Films with (110) faces: band gap, ionisation energy and electron affinity

This table gives band gap, ionisation energy and electron affinity for 11 films with (110) faces. None of these values are measured. They come from optB88-vdW calculations carried out in SIESTA 5.4.2. Structural relaxation was done beforehand with PBE.

| crystal | crystal structure | film | band gap (eV) | ionisation energy (eV) | electron affinity (eV) |
|---|---|---|---|---|---|
| SiO2(110) | I-4 | 12.5 Å | 3.83 | 8.29 | 4.46 |
| SiGeO4(110) | C222_1 | 15.2 Å | 4.02 | 8.40 | 4.37 |
| HgTe(110) | zinc blende | 9.4 Å | 0.84 | 5.19 | 4.34 |
| In2AsP(110) | I-42d | 8.6 Å | 1.03 | 5.13 | 4.09 |
| TiPtSi(110) | half-Heusler | 10.4 Å | 0.16 | 4.06 | 3.89 |
| ScAuGe(110) | half-Heusler | 4.4 Å | 0.40 | 4.08 | 3.68 |
| LiGaS2(110) | I-42d | 10.0 Å | 2.74 | 6.37 | 3.62 |
| SiC(110) | zinc blende | 9.3 Å, H-capped | 2.19 | 5.34 | 3.15 |
| YNbO4(110) | C2/c | 4.8 Å | 3.74 | 6.31 | 2.57 |
| MgHfN2(110) | I-42d | 5.1 Å | 1.26 | 3.81 | 2.55 |
| Ca3BN3(110) | P4/mmm | 12.6 Å | 0.84 | 2.61 | 1.77 |

Crystals with a larger band gap mostly have a higher ionisation energy as well, though this is a tendency and not a strict rule. Compare MgHfN2(110) with HgTe(110). Although MgHfN2(110) has the larger band gap (1.26 eV versus 0.84 eV), its ionisation energy of 3.81 eV is lower than the 5.19 eV of HgTe(110). Averaged over the 3 crystals that contain oxygen, the band gap is 3.86 eV. For the remaining crystals the mean is 1.18 eV. Of all the crystals listed, SiGeO4(110) has the largest band gap, at 4.02 eV. The smallest value belongs to TiPtSi(110), at 0.16 eV.